# Density of states near the Fermi level and maximum atomic spin moment in point defects in crystals that contain cobalt

What follows is a table of 15 point defects in crystals that contain cobalt. For each, the density of states near the Fermi level and maximum atomic spin moment come from calculations with r2SCAN, carried out in the unnamed code.

```
crystal      crystal structure                                      defect  DOS within 0.4 eV of the Fermi level (states/eV per atom)  max. spin moment of an atom (μB)
Fe3CoNi4Pd4               Pmm2                                    16.7% Mn                                                       0.58                             3.731
MnCo2Sn                Heusler                  Pb-doped, cell of 32 atoms                                                       0.57                             3.499
FeCo6Pt7                P4/mmm                                    14.3% Pb                                                       0.80                             3.320
FeCo2Si                Heusler                  Sn-doped, cell of 32 atoms                                                       0.33                             3.153
FeCo2Ge                Heusler                                    12.5% Ni                                                       0.34                             3.130
CoNiRu2                   Pmmm                                    6.25% Fe                                                       1.14                             3.129
GaFe3Co4                P4/mmm  Fe vacancy (site 3 of 3), cell of 31 atoms                                                       0.52                             3.007
Ga5Fe3Co8                 R-3m  Fe vacancy (site 1 of 2), cell of 47 atoms                                                       0.62                             2.986
FeCo3                   P4/mmm                  Ni-doped, cell of 32 atoms                                                       0.73                             2.899
Fe2CoGe                  F-43m                  Si-doped, cell of 32 atoms                                                       0.61                             2.889
Co5Ir5Ru2                 P3m1                                    6.67% Pt                                                       0.95                             2.098
NbAlCo2                Heusler         Nb-on-Co antisite, cell of 32 atoms                                                       0.33                             1.238
CoSi                 CsCl type                                    12.5% Zn                                                       0.51                             0.798
Co3Mo                 P6_3/mmc                  Nb-doped, cell of 24 atoms                                                       0.68                             0.783
Co3W                  P6_3/mmc                  Nb-doped, cell of 24 atoms                                                       0.59                             0.683
```

Of all the crystals in the table, Fe3CoNi4Pd4 with 16.7% Mn has the largest maximum atomic spin moment, at 3.731 μB, and Nb-doped Co3W has the smallest, at 0.683 μB. Among these crystals, no consistent link between the density of states near the Fermi level and the maximum atomic spin moment stands out. On average, the maximum atomic spin moment is 3.139 μB for the 8 crystals that contain iron and 1.747 μB for the remaining ones.